Films that contain tin: surface energy and minimum direct gap

The table below lists the surface energy and minimum direct gap of 20 films that contain tin, all calculated with r2SCAN in VASP.

| crystal | crystal structure | film | surface energy (J/m²) | minimum direct gap (eV) |
|---|---|---|---|---|
| TiSnS4(110) | Imma | 7.5 Å | 0.37 | 0.89 |
| Mg3SnPb2Se6(010) | C2/m | 12.4 Å | 0.43 | 1.16 |
| SnO2(001) | Fd-3m | 8.9 Å | 1.05 | 1.61 |
| GeSn4Te4Se(11-20) | R3m | 4.3 Å | 0.18 | 1.13 |
| Sn3Te2Se(11-20) | P-3m1 | 4.4 Å | 0.16 | 1.38 |
| Si2GeSnC2(010) | Cm | 6.9 Å | 1.34 | 0.60 |
| GeSnO4(100) | I-4m2 | 5.9 Å | 0.99 | 2.05 |
| Ge2SnN4(010) | P2_1/m | 4.8 Å | 2.05 | 0.33 |
| Si4SnC(100) | Imm2 | 3.6 Å | 0.82 | 1.34 |
| HfSnS4(110) | Imma | 7.8 Å | 0.46 | 1.23 |
| Sr2TiSnO6(100) | P4/mbm | 11.3 Å | 1.23 | 2.95 |
| Mg2SnS3(10-10) | P-3m1 | 9.8 Å | 0.68 | 1.33 |
| GeSnSe2(110) | Cmc2_1 | 12.5 Å | 0.10 | 1.30 |
| SiGeSnN4(010) | P2_1/m | 6.3 Å | 1.98 | 1.00 |
| Sn3N4(0001) | P6_3/m | 3.4 Å | 0.99 | 1.66 |
| HfSnO4(100) | Cmmm | 6.8 Å | 1.04 | 2.39 |
| Ge2SnO6(001) | C2/c | 5.3 Å | 1.39 | 1.88 |
| SnSiO4(110) | C222_1 | 15.3 Å | 0.62 | 3.46 |
| NaSnP(11-20) | P6_3mc | 7.9 Å | 0.62 | 1.20 |
| SnS2(110) | I-42d | 6.1 Å | 0.38 | 1.50 |

The values of minimum direct gap span the interval between Ge2SnN4(010), at 0.33 eV, and SnSiO4(110), at 3.46 eV. No clear connection between the surface energy and the minimum direct gap can be seen among these crystals. The 6 crystals that contain oxygen have a mean minimum direct gap of 2.39 eV, compared with 1.15 eV for the others.